Work function and density of states near the Fermi level of films that contain nitrogen

For 7 films that contain nitrogen we calculated the work function and density of states near the Fermi level with optB88-vdW, using SIESTA 5.4.2. The results are collected in the table below. Keep in mind that the geometries come from an earlier relaxation with r2SCAN.

| crystal | crystal structure | film | work function (eV) | DOS within 0.2 eV of the Fermi level (states/eV per atom) |
|---|---|---|---|---|
| ZrN(001) | rock salt | 15.9 Å | 2.28 | 0.345 |
| HfTiCrN3(010) | Imm2 | 4.3 Å | 3.23 | 0.374 |
| HfTi2CN2(10-10) | P-3m1 | 10.7 Å | 3.79 | 0.378 |
| ZrTi4N5(001) | Immm | 15.2 Å | 2.90 | 0.473 |
| Nb2Cr2CN(110) | P4mm | 8.6 Å | 4.17 | 0.616 |
| TaMoN(101) | P4/nmm | 5.7 Å | 4.30 | 0.759 |
| Zr3N2(0001) | R-3c | 10.4 Å | 4.19 | 0.762 |

Sorting by density of states near the Fermi level and by work function gives broadly similar orders, since crystals with a higher density of states near the Fermi level tend to have a larger work function. ZrTi4N5(001) and HfTiCrN3(010) go against this tendency. The density of states near the Fermi level of ZrTi4N5(001) (0.473 states/eV per atom) is higher than that of HfTiCrN3(010) (0.374 states/eV per atom), yet its work function (2.90 eV) is smaller than the work function of HfTiCrN3(010) (3.23 eV).

Of the crystals listed, Zr3N2(0001) has the highest density of states near the Fermi level (0.762 states/eV per atom) and ZrN(001) has the lowest density of states near the Fermi level (0.345 states/eV per atom). The 3 crystals that contain titanium have a mean density of states near the Fermi level of 0.408 states/eV per atom. The others average 0.621 states/eV per atom.